We calculated the volume per atom and band gap for 11 crystals of space group Cccm and collected the results in the table below. The method was r2SCAN, and the program was VASP 6.6.1.

```
crystal    volume per atom (Å³)  band gap (eV)
YSc2AlN4                 11.654           0.83
W                        16.385           0.00
SrIn2Se4                 29.835           2.23
HfCoNiSi2                13.156           0.00
HfFeNiSi2                13.284           0.00
ScGeBiTe4                31.582           0.00
Mo                       16.079           0.00
HfNiRuSi2                14.330           0.00
HfNiIrSi2                14.354           0.00
Sc2GeS4                  20.736           1.12
Y2ScInN4                 13.402           1.21
```

We looked for a trend between the band gap and the volume per atom and did not find one in this table. The volume per atom was largest for ScGeBiTe4 at 31.582 Å³ and smallest for YSc2AlN4 at 11.654 Å³.